Computed maximum gap near the Fermi level, defect formation energy and outward shift of the neighbours for point defects in crystals that contain silicon

Calculation setup: PBEsol, code unnamed. The table gives maximum gap near the Fermi level, defect formation energy and outward shift of the neighbours for 10 point defects in crystals that contain silicon.

```
crystal     crystal structure                                                                                defect  max. gap near the Fermi level (eV)  defect formation energy (eV)  mean outward shift of neighbours (Å)
Si2Ge                      Cm                                     Ge-on-Si antisite (site 3 of 5), cell of 36 atoms                                0.43                         0.036                                  0.04
Si3SnC4                  P3m1  Si vacancy (site 2 of 3), −1.5% biaxial strain in the (0001) plane, cell of 31 atoms                                0.46                         7.381                                  0.19
Si4GeSnC4                 I-4                                                   Si-on-Sn antisite, cell of 40 atoms                                0.91                        -1.002                                 -0.22
SiC                  wurtzite                                                          Si vacancy, cell of 47 atoms                                1.41                         8.285                                  0.15
Ga4SiSnO10               Amm2                                             O vacancy (site 4 of 6), cell of 47 atoms                                1.57                         4.617                                 -0.04
YTaSi2O8                I-4m2                                             O vacancy (site 1 of 2), cell of 35 atoms                                1.84                         5.710                                 -0.17
CdSiSnO5                 C2/c                                                   Si-on-Sn antisite, cell of 48 atoms                                2.06                        -2.443                                 -0.22
SiGeSn2O8                  P2                                                   Sn-on-Ge antisite, cell of 48 atoms                                2.14                         0.661                                  0.12
ZrHf2Si3N8                 P1                                     Si-on-Hf antisite (site 1 of 2), cell of 28 atoms                                2.31                         2.295                                 -0.22
MgCdSiSnO6                 R3                                                          Mg vacancy, cell of 69 atoms                                2.37                         8.156                                  0.11
```

Crystals with a higher defect formation energy tend to have a larger outward shift of the neighbours as well, though not without exceptions. Compare the O vacancy in YTaSi2O8 with the Sn-on-Ge antisite in SiGeSn2O8: defect formation energy 5.710 eV against 0.661 eV, so the O vacancy in YTaSi2O8 has the higher defect formation energy. Its outward shift of the neighbours, -0.17 Å, is still smaller than the 0.12 Å of the Sn-on-Ge antisite in SiGeSn2O8.

For the defects: neutral charge state, with the pure elements as the reservoir for exchanged atoms.